## Formation energy and mean nearest-neighbour distance of crystals of space group P3m1

For 9 crystals of space group P3m1, the formation energy and mean nearest-neighbour distance were calculated at the MACE-MPA-0 level using MACE. The results are collected in the following table. The mean atomic mass is not a result of the calculations. It follows directly from the chemical formula.

| crystal | formation energy (eV/atom) | mean atomic mass (u) | mean nearest-neighbour distance (Å) |
|---|---|---|---|
| TiWN | -0.810 | 81.90 | 2.10 |
| InAgSO | -0.540 | 67.69 | 2.35 |
| HgCdSe2 | -0.425 | 117.74 | 2.71 |
| Co2NiMo2Si4 | -0.178 | 53.42 | 2.34 |
| ZrSi7C8 | -0.153 | 23.99 | 1.91 |
| CuAgAu4Sn6 | -0.125 | 139.30 | 2.80 |
| Co2NiIr | 0.064 | 92.19 | 2.49 |
| Ni2Au4Pd3Sb3 | 0.073 | 132.48 | 2.60 |
| Hf2GeSnC2 | 0.136 | 95.39 | 2.22 |

Crystals with a higher mean atomic mass tend to have a larger mean nearest-neighbour distance as well. The trend does not hold for every pair. TiWN has the higher mean atomic mass (81.90 u against 53.42 u), yet its mean nearest-neighbour distance is smaller than that of Co2NiMo2Si4 (2.10 Å against 2.34 Å). At one end of the mean nearest-neighbour distance range stands CuAgAu4Sn6 with 2.80 Å. At the other end stands ZrSi7C8 with 1.91 Å.